The table below gives calculated densities of states near the Fermi level for 13 crystals that contain hafnium, obtained with revPBE as implemented in FLEUR MaX-R8.1. Structures were taken as relaxed with PBEsol prior to the calculations reported here. The mean atomic mass is not a calculated result. It follows directly from the chemical formula.

```
crystal	structure	DOS within 0.2 eV of the Fermi level (states/eV per atom)	mean atomic mass (u)
Hf3CN2	I4/mmm	0.24	95.9
Hf3NbN4	Cmmm	0.36	85.6
Hf4CdPt	C2/m	0.60	170.2
HfMoCN	P3m1	0.36	75.1
Hf4TaC5	R-3m	0.21	95.5
HfAlTlAs2	P-4m2	0.70	111.9
Hf4TiC5	R-3m	0.15	82.2
ErHf	WC type	7.47	172.9
HfWSi	P3m1	0.47	130.1
HfAlTlBi2	P-4m2	0.69	165.6
HfTiIr4	F-43m	1.05	165.9
HfNbSi	P3m1	0.61	99.8
HfSiTe	P4/nmm	0.16	111.4
```

As a rule, though not without exception, a higher mean atomic mass is accompanied by a higher density of states near the Fermi level in this set. HfSiTe and Hf3NbN4 go against this tendency. The mean atomic mass of HfSiTe is higher (111.4 u compared with 85.6 u), but its density of states near the Fermi level, at 0.16 states/eV per atom, is lower than the 0.36 states/eV per atom of Hf3NbN4. The highest density of states near the Fermi level in the table belongs to ErHf (7.47 states/eV per atom), and the lowest to Hf4TiC5 (0.15 states/eV per atom).